## Selected crystals of four elements and their calculated effective hole mass, band gap and effective electron mass

Listed below are 11 crystals of four elements together with their effective hole mass, band gap and effective electron mass. These quantities were computed with r2SCAN, and the calculations were run in VASP. The atomic positions and cell shapes were taken from earlier relaxations carried out with PBEsol. Of the quantities listed, the mean atomic mass alone is taken from the formula and not from the calculations.

| crystal | structure | mean atomic mass (u) | hole mass (mₑ) | band gap (eV) | electron mass (mₑ) |
|---|---|---|---|---|---|
| Zr2SiGeO8 | Pmmm | 34.26 | 2.4 | 2.01 | 0.42 |
| YSc3Ga3N7 | R3m | 37.93 | 0.7 | 1.09 | 0.41 |
| YSc3InN5 | R3m | 40.86 | 0.4 | 0.91 | 0.40 |
| Cd6Te3Se2S | Pm | 103.94 | 0.2 | 0.94 | 0.10 |
| YScGaN3 | Imm2 | 40.93 | 0.5 | 1.39 | 0.38 |
| ZrHfSi2S8 | I-4m2 | 48.53 | 1.0 | 1.97 | 0.37 |
| TiSn3Se4S4 | R3m | 70.68 | 0.7 | 0.30 | 0.54 |
| Li2TaNbO6 | R-3 | 38.37 | 1.7 | 3.32 | 0.63 |
| Sc2InBN4 | Cm | 33.95 | 1.2 | 1.19 | 0.21 |
| Mg4ZnCdO6 | P-3m1 | 30.92 | 1.4 | 2.79 | 0.45 |
| Al4SbAs2P | Pmm2 | 51.31 | 0.3 | 0.99 | 0.29 |

The effective hole mass ranges from 0.2 mₑ for Cd6Te3Se2S to 2.4 mₑ for Zr2SiGeO8. In general, the band gap tends to be larger where the effective hole mass is larger. One deviation concerns TiSn3Se4S4 and Al4SbAs2P. The effective hole mass is larger for TiSn3Se4S4, at 0.7 mₑ against 0.3 mₑ, but the band gap of TiSn3Se4S4, 0.30 eV, is smaller than that of Al4SbAs2P, 0.99 eV.